Using SIESTA 5.4.2, we computed the change in volume per atom, maximum gap near the Fermi level and distance to the site's neighbours of 9 point defects in crystals that contain oxygen at the PBEsol level. The results are listed in the table.

\begin{tabular}{lrrrrr}
\hline
crystal & crystal structure & defect & change in volume (\%) & max. gap near the Fermi level (eV) & mean distance to neighbours (Å) \\
\hline
LuVO4 & I4\_1/a & 6.25\% Se & 6.24 & 1.02 & 2.27 \\
MgZnO2 & P3m1 & Sn-doped, cell of 36 atoms & 2.56 & 1.11 & 2.29 \\
ZrHfO4 & P-4m2 & 25\% Y & 2.39 & 4.13 & 2.30 \\
In2O3 & R-3c & 12.5\% Sn & 1.26 & 0.54 & 2.16 \\
Ba3Hf2SnO9 & P-3m1 & N-doped, cell of 30 atoms & 0.70 & 2.86 & 2.13 \\
ZrHf2TiO8 & P-42m & N-doped, cell of 24 atoms & 0.69 & 2.80 & 1.88 \\
SrWO4 & I4\_1/a & 6.25\% N & 0.62 & 3.04 & 1.85 \\
LaYNb2O8 & C2 & 6.25\% H & -0.39 & 3.00 & 1.90 \\
Ta2O5 & Cmmm & 20\% H & -8.45 & 2.10 & 1.87 \\
\hline
\end{tabular}

Of all entries, the change in volume per atom is largest for LuVO4 with 6.25% Se, at 6.24 %, and smallest for Ta2O5 with 20% H, at −8.45 %. A larger change in volume per atom is, for most of the crystals, accompanied by a larger distance to the site's neighbours. Comparing LuVO4 with 6.25% Se and ZrHfO4 with 25% Y shows a deviation from this behaviour, since LuVO4 with 6.25% Se combines a larger change in volume per atom (6.24 % against 2.39 %) with a distance to the site's neighbours that is smaller (2.27 Å against 2.30 Å).